This file covers 8 crystals of three elements. Their minimum direct gaps are results of calculations with LDA in SIESTA 5.4.2, not measured values. Structural relaxation was carried out separately, with PBEsol, before the properties were computed. The mean atomic mass is determined by the formula and is therefore independent of the method used.

| crystal | minimum direct gap (eV) | mean atomic mass (u) |
|---|---|---|
| Zn3HgTe4 (P6_3mc) | 0.7 | 113 |
| Hf3Ge3N8 (P-6) | 1.5 | 62 |
| YTaO4 (P2_1) | 3.2 | 56 |
| GeSn3O8 (I-42m) | 0.9 | 46 |
| LiNbS2 (P6_3/mmc) | 1.6 | 41 |
| K4NaCl5 (Immm) | 4.8 | 36 |
| Mg5CdO6 (Cm) | 2.3 | 27 |
| Mg2ZnO3 (P-3m1) | 3.3 | 27 |

Of the crystals listed, K4NaCl5 has the largest minimum direct gap (4.8 eV) and Zn3HgTe4 the smallest (0.7 eV). Crystals with a larger minimum direct gap tend to have a lower mean atomic mass, although the relation is not strict. One case that departs from this is YTaO4, whose minimum direct gap of 3.2 eV exceeds the 1.6 eV of LiNbS2, while its mean atomic mass of 56 u is higher than the 41 u of LiNbS2.